Calculated maximum zone-centre phonon frequency without LO shift, Young's modulus, elastic constant C13 and volume per atom for 11 crystals of space group P3m1 (PBEsol, GPAW).

\begin{tabular}{lrrrr}
\hline
crystal & max. phonon at Γ, no LO shift (cm⁻¹) & Young's modulus (GPa) & C13 (GPa) & volume per atom (Å³) \\
\hline
Cd3Hg3Se5S & 256.9 & 40 & 38.7 & 27.96 \\
Cd2PI & 301.2 & 23 & 9.9 & 30.83 \\
Mg3Te2Se & 301.7 & 34 & 27.4 & 30.79 \\
MgZn2Se3 & 309.6 & 59 & 36.7 & 23.58 \\
In3SbP2 & 312.5 & 67 & 33.1 & 28.09 \\
Al2GaInSb4 & 317.1 & 62 & 24.9 & 30.19 \\
CuAsS2 & 349.9 & 101 & 64.0 & 17.78 \\
NaLi5Bi2 & 365.9 & 44 & 5.7 & 22.41 \\
LaCeO3 & 408.6 & 118 & 90.2 & 15.46 \\
LaLuO3 & 519.2 & 86 & 90.3 & 14.31 \\
Si3GeC4 & 887.5 & 411 & 61.5 & 10.80 \\
\hline
\end{tabular}

Range of Young's modulus: from 23 GPa for Cd2PI up to 411 GPa for Si3GeC4. In crystals whose Young's modulus is higher, the maximum zone-centre phonon frequency without LO shift is mostly higher. In3SbP2 goes against this: its Young's modulus is higher than that of NaLi5Bi2 (67 GPa against 44 GPa), yet its maximum zone-centre phonon frequency without LO shift of 312.5 cm⁻¹ is lower than the 365.9 cm⁻¹ of NaLi5Bi2.